Here we consider 16 crystals of three elements and report their volume per atom and density, which were calculated at the PBE level with VASP 6.6.1. The mean atomic mass listed in the table follows from the formula alone and was not computed.

| crystal | mean atomic mass (u) | volume per atom (Å³) | density (g/cm³) |
|---|---|---|---|
| Ca2Ru2Bi3 (P6/mmm) | 129.9 | 49.60 | 4.348 |
| Mg2Cd3Te5 (I-4m2) | 102.4 | 35.52 | 4.787 |
| SnPb2O3 (P4/nmm) | 96.9 | 21.67 | 7.422 |
| SmInO (P6_3mc) | 93.7 | 23.20 | 6.708 |
| Mg3ZnTe4 (P1) | 81.1 | 33.52 | 4.017 |
| Sr3SnO (Pm-3m) | 79.5 | 27.78 | 4.753 |
| Zn5Se2S3 (Cm) | 58.1 | 21.54 | 4.479 |
| Rb3NaO2 (Cmmm) | 51.9 | 28.96 | 2.976 |
| ZnGe2N2 (P6_3/mmc) | 47.7 | 13.40 | 5.915 |
| VMoS4 (F-43m) | 45.9 | 14.65 | 5.198 |
| AlGaN (P-6m2) | 36.9 | 15.88 | 3.859 |
| NaB3Te (Pm-3m) | 36.6 | 20.10 | 3.024 |
| CsCaH3 (cubic perovskite) | 35.2 | 19.74 | 2.962 |
| CuSi3B (P4/mmm) | 31.7 | 12.99 | 4.055 |
| Mg2GeN3 (Cmc2_1) | 27.2 | 12.48 | 3.620 |
| LiPS3 (Fm-3m) | 26.8 | 19.22 | 2.317 |

Crystals with a higher density tend to have a higher mean atomic mass as well. Not every pair follows this pattern. Although ZnGe2N2 has a higher density than Ca2Ru2Bi3, 5.915 g/cm³ versus 4.348 g/cm³, its mean atomic mass of 47.7 u is lower than that of Ca2Ru2Bi3, which is 129.9 u. Comparing Ca2Ru2Bi3 with ZnGe2N2, the heavier atoms of Ca2Ru2Bi3 would by themselves raise its density. Its volume per atom of 49.60 Å³, however, exceeds the 13.40 Å³ of ZnGe2N2, and since density is the ratio of mass to volume, Ca2Ru2Bi3 ends up the less dense.